# Calculated elastic constant C33, volume per atom and elastic constant C11 for crystals that contain nickel

Calculations with MACE-MPA-0 in MACE 0.3.16 supplied the elastic constant C33, volume per atom and elastic constant C11 for the 8 crystals that contain nickel listed here.

| crystal | C33 (GPa) | volume per atom (Å³) | C11 (GPa) |
|---|---|---|---|
| Co2Ni2Cu (R-3m) | 377.0 | 11.104 | 353 |
| Fe2Co3Ni3 (P-4m2) | 259.5 | 11.251 | 242 |
| MnNi2Pd (I-4m2) | 206.6 | 12.782 | 218 |
| Fe2Ni3Pt3 (P-4m2) | 321.1 | 13.221 | 288 |
| MnCoNi3Pt3 (P4mm) | 276.5 | 13.284 | 292 |
| In2Ni3Cu3 (R-3m) | 236.4 | 13.721 | 208 |
| Nb3Ni4 (I4/mmm) | 279.7 | 14.064 | 182 |
| VNiSi4 (R-3m) | 179.0 | 14.125 | 177 |

As a rule, though not without exceptions, the elastic constant C11 rises with the elastic constant C33. The tendency does not hold everywhere. For Nb3Ni4, the elastic constant C33 is 279.7 GPa, above the 259.5 GPa of Fe2Co3Ni3, but the elastic constant C11 of Nb3Ni4, 182 GPa, is lower than that of Fe2Co3Ni3, 242 GPa. MnCoNi3Pt3 and Nb3Ni4 have nearly the same elastic constant C33, 276.5 GPa and 279.7 GPa, but clearly different elastic constants C11: 292 GPa and 182 GPa. Among these crystals, Co2Ni2Cu has the highest elastic constant C33, at 377.0 GPa, and VNiSi4 the lowest, at 179.0 GPa.